The formation energy, lattice parameter a and density of 12 crystals of space group P3m1 that contain selenium were calculated with rev-vdW-DF2 in VASP 6.6.1 and are gathered in the table that follows.

| crystal | formation energy (eV/atom) | a (Å) | density (g/cm³) |
|---|---|---|---|
| W2Sn2Te5Se3 | −0.06 | 3.5700 | 7.721 |
| Sn4Te7Se | −0.07 | 4.1341 | 6.462 |
| MoSn3Te4Se4 | −0.10 | 3.7082 | 6.587 |
| Na2Ga2TeSe3 | −0.20 | 3.8455 | 4.020 |
| WMoTe3Se | −0.24 | 3.4774 | 8.515 |
| V4Te5Se3 | −0.44 | 3.4825 | 6.396 |
| ReMoTeSeS2 | −0.47 | 3.2413 | 7.728 |
| Ti2W2Te5Se3 | −0.49 | 3.5279 | 7.586 |
| ScGe2SbSe5 | −0.65 | 3.9609 | 5.406 |
| TaWMo2Se8 | −0.67 | 3.3406 | 7.867 |
| TaNbTe2SeS | −0.68 | 3.5290 | 7.423 |
| Zr2Te3Se | −0.89 | 3.8475 | 6.100 |

There is a broad tendency for the density to move opposite to the lattice parameter a, so that a larger lattice parameter a mostly comes with a lower density. Not every pair follows it, however. For W2Sn2Te5Se3 the lattice parameter a is 3.5700 Å and for V4Te5Se3 it is 3.4825 Å, so W2Sn2Te5Se3 has the larger lattice parameter a, but its density of 7.721 g/cm³ is higher than the 6.396 g/cm³ found for V4Te5Se3. Sn4Te7Se is also an exception when set beside Na2Ga2TeSe3, because its lattice parameter a of 4.1341 Å is larger than the 3.8455 Å of Na2Ga2TeSe3 while its density of 6.462 g/cm³ is higher than the 4.020 g/cm³ of Na2Ga2TeSe3. Although Na2Ga2TeSe3 and Zr2Te3Se are almost equal in lattice parameter a (3.8455 Å and 3.8475 Å), they differ markedly in density (4.020 g/cm³ and 6.100 g/cm³).